The 8 crystals that contain aluminium in the table were treated with PBEsol in GPAW, and their formation energy and effective hole mass are given as calculated. The mean atomic mass is not a calculated result but follows directly from the chemical formula. Some of the crystals considered exist only on paper, and calculations of this kind cannot show whether all of them can be made.

| crystal | structure | formation energy (eV/atom) | hole mass (mₑ) | mean atomic mass (u) |
|---|---|---|---|---|
| Y2Al3B3N8 | Pm | -0.983 | 1.484 | 25 |
| Al8AsP7 | Pmm2 | -0.556 | 0.331 | 32 |
| Al2SeS | Pmn2_1 | -0.698 | 0.839 | 41 |
| MgAl2Se2S2 | I4_1md | -1.085 | 0.467 | 43 |
| Al5As4P | Imm2 | -0.458 | 0.412 | 47 |
| Ba3ZrAl2O8 | Cm | -2.971 | 1.685 | 49 |
| Ba3HfAl2O8 | Cm | -2.959 | 1.776 | 55 |
| AlGaSbAs | Cm | -0.229 | 0.080 | 73 |

At the top of the effective hole mass scale stands Ba3HfAl2O8 with 1.776 mₑ, at the bottom AlGaSbAs with 0.080 mₑ. Ordered by formation energy, the crystals fall roughly into the reverse order of effective hole mass. One departure from this trend concerns Y2Al3B3N8 and MgAl2Se2S2. Although the formation energy of Y2Al3B3N8 is higher (-0.983 eV/atom versus -1.085 eV/atom), its effective hole mass is larger (1.484 mₑ versus 0.467 mₑ). A mean effective hole mass of 0.274 mₑ is found for the 3 crystals that contain arsenic, compared with 1.250 mₑ for all others.